The minimum optical phonon frequency, density and volume per atom of 9 crystals of three elements were determined by SevenNet-l3i5 calculations in SevenNet 0.13.0 and are presented below.

```
crystal,structure,min. optical phonon at Γ (cm⁻¹),density (g/cm³),volume per atom (Å³)
NbAsO5,Cc,117.8,4.7,12.6
TaWC,P3m1,105.1,15.4,13.5
HfSi2C3,P3m1,70.8,5.8,12.9
SiSn3O8,C2,64.3,5.3,13.4
ZnCuS2,P3m1,64.2,4.2,19.0
LaAl2Ga2,P-3m1,57.2,4.8,23.2
LiAlTe2,R-3m,49.9,4.8,24.9
LuTeF,R-3m,29.2,7.6,23.5
LiTlRu2,I4/mmm,-53.8,11.0,15.7
```

The minimum optical phonon frequency ranges from −53.8 cm⁻¹ for LiTlRu2 to 117.8 cm⁻¹ for NbAsO5. The data indicate an inverse tendency: where the volume per atom is larger, the minimum optical phonon frequency is mostly lower. One departure from the trend concerns LaAl2Ga2 and LiTlRu2: the volume per atom of LaAl2Ga2 is larger (23.2 Å³ versus 15.7 Å³), yet its minimum optical phonon frequency (57.2 cm⁻¹) is higher than that of LiTlRu2 (−53.8 cm⁻¹). Imaginary phonon frequencies are listed in the table as negative values. A structure that exhibits them cannot be regarded as stable in its present form.